# Minimum optical phonon frequency and refractive index at 589 nm of crystals of space group P4/mmm that contain oxygen

Listed are 8 crystals of space group P4/mmm that contain oxygen together with their minimum optical phonon frequency and refractive index at 589 nm. The values were calculated in VASP with PBEsol.

<table>
<tr><th>crystal</th><th>min. optical phonon at Γ (cm⁻¹)</th><th>refractive index at 589 nm</th></tr>
<tr><td>Ba2HfTiO6</td><td>−283</td><td>2.62</td></tr>
<tr><td>SrCaZr2O6</td><td>−155</td><td>2.26</td></tr>
<tr><td>ZrGe2SnO6</td><td>−235</td><td>3.35</td></tr>
<tr><td>Ca6SiSnO2</td><td>54</td><td>3.75</td></tr>
<tr><td>Sr2ZrTiO6</td><td>−252</td><td>2.54</td></tr>
<tr><td>TaRuPb2O6</td><td>−72</td><td>3.37</td></tr>
<tr><td>SrCaTi2O6</td><td>−132</td><td>2.87</td></tr>
<tr><td>ZrSnPb2O6</td><td>−120</td><td>2.81</td></tr>
</table>

The minimum optical phonon frequency and the refractive index at 589 nm tend to increase together: where the minimum optical phonon frequency is higher, the refractive index at 589 nm is mostly higher too. An exception is SrCaZr2O6 compared with Ba2HfTiO6: its minimum optical phonon frequency is higher, −155 cm⁻¹ against −283 cm⁻¹, yet its refractive index at 589 nm, 2.26, is lower than the 2.62 of Ba2HfTiO6. The 3 crystals that contain strontium have a mean refractive index at 589 nm of 2.56, against 3.18 for the remaining entries. With 3.75, Ca6SiSnO2 shows the highest refractive index at 589 nm of the set, while SrCaZr2O6, with 2.26, shows the lowest.

An imaginary phonon frequency is shown in the table as a negative value. Such a frequency indicates that the structure does not represent a stable form.